The table holds calculated density and band gap. It covers 9 crystals that contain oxygen. The calculations used PBEsol in Quantum ESPRESSO 7.5. Mean atomic mass comes from the chemical formula alone, not from the calculations.

```json
[
  {"crystal": "ScGaO3", "structure": "R3m", "density (g/cm³)": 4.7, "mean atomic mass (u)": 32.5, "band gap (eV)": 2.13},
  {"crystal": "HgGeO3", "structure": "R-3c", "density (g/cm³)": 9.9, "mean atomic mass (u)": 64.2, "band gap (eV)": 0.00},
  {"crystal": "W3O", "structure": "P-31c", "density (g/cm³)": 17.6, "mean atomic mass (u)": 141.9, "band gap (eV)": 0.00},
  {"crystal": "Al2O3", "structure": "Pbcn", "density (g/cm³)": 4.0, "mean atomic mass (u)": 20.4, "band gap (eV)": 5.50},
  {"crystal": "ScGaCu2O4", "structure": "P-31m", "density (g/cm³)": 5.4, "mean atomic mass (u)": 38.2, "band gap (eV)": 1.59},
  {"crystal": "Bi4AsIO4", "structure": "C2/m", "density (g/cm³)": 9.3, "mean atomic mass (u)": 110.2, "band gap (eV)": 0.00},
  {"crystal": "CsAsO2", "structure": "Pbcm", "density (g/cm³)": 4.5, "mean atomic mass (u)": 60.0, "band gap (eV)": 3.73},
  {"crystal": "GePb3O5", "structure": "I4/mcm", "density (g/cm³)": 9.5, "mean atomic mass (u)": 86.0, "band gap (eV)": 1.63},
  {"crystal": "LaAgO3", "structure": "cubic perovskite", "density (g/cm³)": 7.4, "mean atomic mass (u)": 59.0, "band gap (eV)": 0.00}
]
```

Of all entries, W3O has the highest density: 17.6 g/cm³. At the other end is Al2O3, with 4.0 g/cm³. There is a positive tendency. Where the mean atomic mass is higher, the density is mostly higher too.

Not every pair fits. For Bi4AsIO4 the mean atomic mass is 110.2 u and the density is 9.3 g/cm³. For HgGeO3 they are 64.2 u and 9.9 g/cm³. The density of Bi4AsIO4 is lower, although its mean atomic mass is higher. Why is Bi4AsIO4 less dense than HgGeO3 despite its heavier atoms? The volume per atom of Bi4AsIO4 is 19.57 Å³. For HgGeO3 it is 10.75 Å³. Density equals mean atomic mass divided by volume per atom, and the volume difference outweighs the mass difference. The tendency also fails for CsAsO2 compared with ScGaCu2O4. CsAsO2 has the higher mean atomic mass (60.0 u against 38.2 u). Its density is nevertheless lower (4.5 g/cm³ against 5.4 g/cm³). Heavier atoms raise density. Larger volume per atom lowers it. In CsAsO2 the second effect wins: its volume per atom is 22.13 Å³, while that of ScGaCu2O4 is 11.72 Å³. So CsAsO2 is less dense. Band gaps calculated with PBEsol are usually smaller than measured ones.